**Bulk modulus and Debye temperature for crystals that contain ruthenium**

SevenNet 0.13.0 calculations with SevenNet-0 give the bulk modulus and Debye temperature listed here for 14 crystals that contain ruthenium.

```
crystal     structure  bulk modulus (GPa)  elastic Debye temperature (K)
PdRuSiGe       Pmn2_1               150.3                          287.2
Co3Ni3Ru2        P4mm               227.5                          370.4
Co2Rh3Ru7       P-62m               218.9                          282.9
Ti2CuRu        P4/mmm               175.7                          278.8
Ba2CeRuO6       Fm-3m               126.5                          368.4
Al4Ni2IrRu       R-3m               204.8                          318.7
RuO2             Pa-3               272.1                          518.9
Pd3RuSi8        Pm-3m               128.8                          183.6
Ni3RuSi4           Pm               167.4                          382.3
ZrRuPb2O6        C2/m               161.7                          359.9
Sr2LiRuO6        I4/m                95.9                          361.9
Co2NiRuSi8       C2/m               150.2                          238.9
NiPtRhRu         Pmmm               253.4                          324.9
Sr2RuPbO6      P4/mmm               116.8                          368.5
```

Of all crystals here, RuO2 has the highest bulk modulus and Sr2LiRuO6 the lowest. No clear trend links the Debye temperature to the bulk modulus in these crystals. The Debye temperature barely separates Co3Ni3Ru2 from Sr2RuPbO6 (370.4 K, 368.5 K). The bulk modulus does: 227.5 GPa for Co3Ni3Ru2, 116.8 GPa for Sr2RuPbO6. These calculations do not show whether all of these crystals can be made. Some exist only on paper.